The values of substitution energy, distance to the site's neighbours and density of states near the Fermi level in the table come from PBE+D3(BJ) calculations in VASP on 10 point defects in crystals that contain selenium.

```json
[
  {"crystal": "TaBiSe4", "crystal structure": "P-6m2", "defect": "Mg-doped, −1.5% biaxial strain in the (0001) plane, cell of 24 atoms", "substitution energy (eV)": -1.6, "mean distance to neighbours (Å)": 2.656, "DOS within 0.4 eV of the Fermi level (states/eV per atom)": 0.652},
  {"crystal": "Pb2Se2C", "crystal structure": "I-4m2", "defect": "N-doped, cell of 25 atoms", "substitution energy (eV)": -1.3, "mean distance to neighbours (Å)": 2.365, "DOS within 0.4 eV of the Fermi level (states/eV per atom)": 0.334},
  {"crystal": "Hf3Te2Se4", "crystal structure": "P-3m1", "defect": "Br-doped, cell of 36 atoms", "substitution energy (eV)": -0.9, "mean distance to neighbours (Å)": 2.753, "DOS within 0.4 eV of the Fermi level (states/eV per atom)": 0.197},
  {"crystal": "Hf4Te5Se3", "crystal structure": "P3m1", "defect": "I-doped, cell of 36 atoms", "substitution energy (eV)": -0.5, "mean distance to neighbours (Å)": 2.965, "DOS within 0.4 eV of the Fermi level (states/eV per atom)": 0.271},
  {"crystal": "NbWSe4", "crystal structure": "P-3m1", "defect": "Mo-doped, cell of 36 atoms", "substitution energy (eV)": -0.4, "mean distance to neighbours (Å)": 2.546, "DOS within 0.4 eV of the Fermi level (states/eV per atom)": 0.386},
  {"crystal": "TaSe2", "crystal structure": "P6_3/mmc", "defect": "I-doped, cell of 36 atoms", "substitution energy (eV)": 0.4, "mean distance to neighbours (Å)": 2.884, "DOS within 0.4 eV of the Fermi level (states/eV per atom)": 0.548},
  {"crystal": "PtSnSe3S", "crystal structure": "P3m1", "defect": "As-doped, cell of 24 atoms", "substitution energy (eV)": 1.0, "mean distance to neighbours (Å)": 2.697, "DOS within 0.4 eV of the Fermi level (states/eV per atom)": 0.198},
  {"crystal": "HfTeSe", "crystal structure": "P3m1", "defect": "As-doped, cell of 27 atoms", "substitution energy (eV)": 1.4, "mean distance to neighbours (Å)": 2.617, "DOS within 0.4 eV of the Fermi level (states/eV per atom)": 0.215},
  {"crystal": "NbMoSe4", "crystal structure": "P-6m2", "defect": "As-doped, cell of 24 atoms", "substitution energy (eV)": 1.6, "mean distance to neighbours (Å)": 2.591, "DOS within 0.4 eV of the Fermi level (states/eV per atom)": 0.428},
  {"crystal": "TaMoSe2S2", "crystal structure": "P3m1", "defect": "As-doped, cell of 24 atoms", "substitution energy (eV)": 2.3, "mean distance to neighbours (Å)": 2.578, "DOS within 0.4 eV of the Fermi level (states/eV per atom)": 0.378}
]
```

As-doped TaMoSe2S2 shows the highest substitution energy in the table (2.3 eV), while Mg-doped TaBiSe4 shows the lowest (-1.6 eV). Across the table, the substitution energy gives no clear guide to the distance to the site's neighbours.

Defect energies refer to neutral defects, with atoms exchanged with the pure elements.